All entries in the table come from HISS calculations in the unnamed plane-wave code and give the maximum zone-centre phonon frequency without LO shift, density, Fermi velocity and minimum optical phonon frequency of 10 crystals of two elements.

| crystal | max. phonon at Γ, no LO shift (cm⁻¹) | density (g/cm³) | mean Fermi velocity (×10⁵ m/s) | min. optical phonon at Γ (cm⁻¹) |
|---|---|---|---|---|
| TiSi (NiAs type) | 451.0 | 4.36 | 7.226 | 178.1 |
| TiSn (NiAs type) | 280.3 | 6.32 | 5.542 | 126.8 |
| TiCu (P4/nmm) | 330.9 | 6.55 | 4.897 | 190.3 |
| Al2Co (antifluorite) | 340.8 | 4.35 | 8.111 | 273.0 |
| In2Pd (antifluorite) | 153.2 | 8.60 | 14.242 | 128.8 |
| MgZr3 (I4/mmm) | 265.1 | 5.45 | 2.935 | 75.6 |
| PtRh2 (Immm) | 187.4 | 15.96 | 5.380 | 129.5 |
| In2Rh (antifluorite) | 168.0 | 8.87 | 11.333 | 146.2 |
| NbS (NiAs type) | 399.5 | 6.84 | 7.568 | 160.5 |
| In2Ag (antifluorite) | 128.1 | 7.68 | 15.210 | 99.9 |

Values of density range from 4.35 g/cm³ for Al2Co to 15.96 g/cm³ for PtRh2. A higher maximum zone-centre phonon frequency without LO shift mostly goes with a lower density, though not in every case. Exceptions exist. One is PtRh2, whose maximum zone-centre phonon frequency without LO shift of 187.4 cm⁻¹ is higher than the 128.1 cm⁻¹ of In2Ag, while its density of 15.96 g/cm³ is higher than the 7.68 g/cm³ of In2Ag. NbS and MgZr3 likewise deviate from the trend. With 399.5 cm⁻¹, the maximum zone-centre phonon frequency without LO shift of NbS is higher than the 265.1 cm⁻¹ of MgZr3, but the density of NbS is higher: 6.84 g/cm³ against 5.45 g/cm³.